### Change in volume per atom, distance to the site's neighbours and substitution energy in a set of selenium-doped crystals

The change in volume per atom, distance to the site's neighbours and substitution energy tabulated here were calculated for 9 selenium-doped crystals. The calculations used MACE-MPA-0 and were run in MACE 0.3.16.

<table>
<tr><th>crystal</th><th>crystal structure</th><th>defect</th><th>change in volume (%)</th><th>mean distance to neighbours (Å)</th><th>substitution energy (eV)</th></tr>
<tr><td>TiO2</td><td>Pnma</td><td>Se-doped, cell of 24 atoms</td><td>8.547</td><td>2.465</td><td>4.65</td></tr>
<tr><td>ZnAl2O4</td><td>spinel</td><td>Se-doped, cell of 28 atoms</td><td>5.421</td><td>2.329</td><td>6.18</td></tr>
<tr><td>Li2GaPTe</td><td>P4/mmm</td><td>Se-doped, cell of 25 atoms</td><td>1.830</td><td>2.669</td><td>−1.15</td></tr>
<tr><td>Al2PN</td><td>P3m1</td><td>Se-doped, cell of 36 atoms</td><td>1.016</td><td>2.431</td><td>−0.07</td></tr>
<tr><td>LiFeP</td><td>P4/nmm</td><td>Se-doped, cell of 24 atoms</td><td>0.950</td><td>2.344</td><td>0.37</td></tr>
<tr><td>GaAlP2</td><td>P-4m2</td><td>Se-doped, cell of 32 atoms</td><td>0.665</td><td>2.551</td><td>−0.02</td></tr>
<tr><td>GaInAs2</td><td>P-4m2</td><td>Se-doped, cell of 32 atoms</td><td>0.271</td><td>2.697</td><td>−0.18</td></tr>
<tr><td>AlIn2As3</td><td>I-4m2</td><td>Se-doped, cell of 30 atoms</td><td>0.154</td><td>2.687</td><td>−0.18</td></tr>
<tr><td>LiI</td><td>NiAs type</td><td>Se-doped, cell of 48 atoms</td><td>−0.749</td><td>2.569</td><td>1.15</td></tr>
</table>

In terms of substitution energy, Se-doped ZnAl2O4 (6.18 eV) and Se-doped Li2GaPTe (−1.15 eV) mark the two ends of the range. The distance to the site's neighbours and the substitution energy broadly move in opposite directions: entries whose distance to the site's neighbours is larger mostly have a substitution energy that is lower. Se-doped LiI and Se-doped Al2PN illustrate an exception: the distance to the site's neighbours of Se-doped LiI (2.569 Å) is larger than that of Se-doped Al2PN (2.431 Å), but the substitution energy of Se-doped LiI (1.15 eV) is higher than that of Se-doped Al2PN (−0.07 eV). Among the crystals that contain phosphorus, 4 in all, the mean substitution energy comes to −0.22 eV, whereas the other entries give a mean of 2.32 eV.